**Band gap and formation energy of crystals that contain gallium from calculation**

All values of band gap and formation energy in the table refer to 11 crystals that contain gallium and were computed with CP2K at the LDA level.

```
crystal             band gap (eV)  formation energy (eV/atom)
GaB5Sb2N4 (Amm2)              0.0                       0.082
Al2Ga3InSb6 (P3m1)            0.0                      -0.146
GaIn4Sb5 (Imm2)               0.0                      -0.110
LaGa6 (Pm-3m)                 0.0                       0.311
Ga5Sb3As2 (Imm2)              0.0                      -0.204
Ga2Ge2Te5 (P-3m1)             0.0                      -0.132
Ga3Sb2As (Imm2)               0.0                      -0.194
GaGe11 (Cm)                   0.0                       0.216
GaInAs2 (Aem2)                0.0                      -0.258
GaInAsP (R3m)                 0.3                      -0.277
Ga2SbP (I-42d)                0.8                      -0.262
```

Across the table, the formation energy generally runs opposite to the band gap: where the band gap is larger, the formation energy is usually lower. Not all pairs follow the trend. For Ga2SbP, the band gap is larger than for GaInAsP (0.8 eV against 0.3 eV), while the formation energy of Ga2SbP (-0.262 eV/atom) is higher than that of GaInAsP (-0.277 eV/atom).